### Maximum zone-centre phonon frequency without LO shift, lattice thermal conductivity at 300 K and minimum direct gap for a set of crystals that contain aluminium

This table summarises the maximum zone-centre phonon frequency without LO shift, lattice thermal conductivity at 300 K and minimum direct gap of 9 crystals that contain aluminium. The values are not measured but were calculated with PBEsol in the unnamed code.

| crystal | max. phonon at Γ, no LO shift (cm⁻¹) | lattice thermal conductivity at 300 K (W/(m K)) | minimum direct gap (eV) |
|---|---|---|---|
| AlN (wurtzite) | 712 | 308.99 | 4.095 |
| AlN (R3m) | 844 | 203.34 | 4.070 |
| GaAl3N4 (R3m) | 816 | 123.52 | 3.056 |
| Al3GaAsP3 (Pmm2) | 453 | 37.95 | 1.405 |
| Al5InSb6 (C222) | 327 | 17.34 | 1.118 |
| Al2GaInP4 (P3m1) | 440 | 31.06 | 1.070 |
| Al2Ga3As5 (Imm2) | 359 | 28.23 | 0.968 |
| Al5Sb3As2 (Imm2) | 347 | 27.19 | 0.892 |
| Al5InSb6 (P3m1) | 323 | 13.55 | 0.582 |

At the extremes of the table are AlN (wurtzite), whose minimum direct gap of 4.095 eV is the largest minimum direct gap listed, and Al5InSb6 (P3m1), whose minimum direct gap of 0.582 eV is the smallest minimum direct gap. As a rule, though with some exceptions, the crystals with a larger minimum direct gap are also those with a higher lattice thermal conductivity at 300 K. One departure concerns Al5InSb6 (C222) and Al2Ga3As5. With a minimum direct gap of 1.118 eV, Al5InSb6 (C222) exceeds Al2Ga3As5 (0.968 eV), while its lattice thermal conductivity at 300 K, at 17.34 W/(m K), is lower than that of Al2Ga3As5, at 28.23 W/(m K).